**Calculated distance to the site's neighbours and change in volume per atom for point defects in crystals that contain tin**

The distance to the site's neighbours and change in volume per atom of 8 point defects in crystals that contain tin, calculated at the r2SCAN level with VASP, are listed in the table.

\begin{tabular}{lrrrr}
\hline
crystal & crystal structure & defect & mean distance to neighbours (Å) & change in volume (\%) \\
\hline
Si7SnC8 & F-43m & 12.5\% As & 2.2624 & 9.3 \\
Si3Sn3N8 & P-6 & Bi-doped, cell of 28 atoms & 2.1578 & 6.1 \\
Pt3Sn4 & R-3m & 25\% Pb & 2.9473 & 3.2 \\
Ge3Sn & P-6m2 & 25\% Bi & 2.8489 & 2.8 \\
Li2Sn5 & P4/mbm & 5\% Bi & 3.1108 & 1.1 \\
Ni3Cu3Sn2 & Pm & 25\% Cd & 2.6831 & -0.4 \\
TiSn3S8 & R-3m & Al-doped, cell of 24 atoms & 2.4390 & -2.7 \\
Si2Ge3Sn & Pmn2\_1 & B-doped, cell of 24 atoms & 2.1415 & -3.5 \\
\hline
\end{tabular}

The largest change in volume per atom is found for Si7SnC8 with 12.5% As (9.3 %), the smallest for B-doped Si2Ge3Sn (-3.5 %). The distances to the site's neighbours are not ordered in any evident manner by the changes in volume per atom.